### Summary of density of states near the Fermi level and surface energy across films with (010) faces

Entries: 9 films with (010) faces. Columns: density of states near the Fermi level and surface energy, as calculated with PBE in VASP.

| crystal | crystal structure | film | DOS within 0.2 eV of the Fermi level (states/eV per atom) | surface energy (J/m²) |
|---|---|---|---|---|
| Ta2WCN2(010) | Amm2 | 9.2 Å | 0.57 | 3.205 |
| TaWMo2(010) | Cmm2 | 9.1 Å | 0.81 | 2.809 |
| TiTa3(010) | Cmmm | 7.0 Å | 1.60 | 2.203 |
| Zr2HfTiN2(010) | Amm2 | 11.5 Å | 0.81 | 2.187 |
| Hf2Nb3(010) | Fmmm | 7.4 Å | 1.54 | 1.725 |
| NiSi(010) | Pmmn | 11.4 Å | 0.37 | 1.608 |
| ZrTiSi4(010) | P2_1/m | 3.6 Å | 0.52 | 1.578 |
| ZrGe(010) | Pnma | 5.9 Å | 0.39 | 1.460 |
| PdPtSi2(010) | P2_1/m | 7.2 Å | 0.37 | 1.386 |

As a rule, though not without exceptions, a crystal with a higher surface energy also has a higher density of states near the Fermi level. The comparison between Ta2WCN2(010) and Hf2Nb3(010) breaks the pattern. The surface energy is 3.205 J/m² for Ta2WCN2(010) and 1.725 J/m² for Hf2Nb3(010), but the density of states near the Fermi level of Ta2WCN2(010), 0.57 states/eV per atom, is lower than the 1.54 states/eV per atom found for Hf2Nb3(010). TiTa3(010) and Zr2HfTiN2(010) have nearly the same surface energy (2.203 J/m² and 2.187 J/m²), but their density of states near the Fermi level differs clearly: 1.60 states/eV per atom against 0.81 states/eV per atom.